### Calculated electron affinity and surface energy of films with (11-20) faces

For 11 films with (11-20) faces, we calculated the electron affinity and surface energy with LDA as implemented in Quantum ESPRESSO.

```
crystal             crystal structure    film  electron affinity (eV)  surface energy (J/m²)
NaYF4(11-20)                     R-3m   7.7 Å                    1.61                   0.66
MgZn3CdS5(11-20)                  R3m   7.7 Å                    3.93                   0.57
In3As2N(11-20)                   P3m1   4.0 Å                    4.03                   0.40
MgZn2O3(11-20)                   P3m1   6.4 Å                    4.11                   1.34
Al2Ga2InAs5(11-20)                R3m   8.1 Å                    4.32                   0.75
Ga3SbP2(11-20)                   P3m1   7.9 Å                    4.34                   0.70
Cd2TeSe(11-20)                   P3m1  11.0 Å                    4.40                   0.32
InAlN2(11-20)                    P3m1   4.9 Å                    4.69                   1.85
Al2SbAs(11-20)                    R3m  10.4 Å                    4.71                   0.73
GaInSbAs(11-20)                  P3m1   6.4 Å                    4.81                   0.46
AlIn4As2P3(11-20)                 R3m   6.2 Å                    4.93                   0.77
```

The largest electron affinity in the table belongs to AlIn4As2P3(11-20), at 4.93 eV, and the smallest electron affinity to NaYF4(11-20), at 1.61 eV. The data give no clear sign that the surface energy depends on the electron affinity. With electron affinity values of 4.69 eV and 4.71 eV, InAlN2(11-20) and Al2SbAs(11-20) are close in electron affinity. Their surface energy values, 1.85 J/m² and 0.73 J/m², are clearly apart.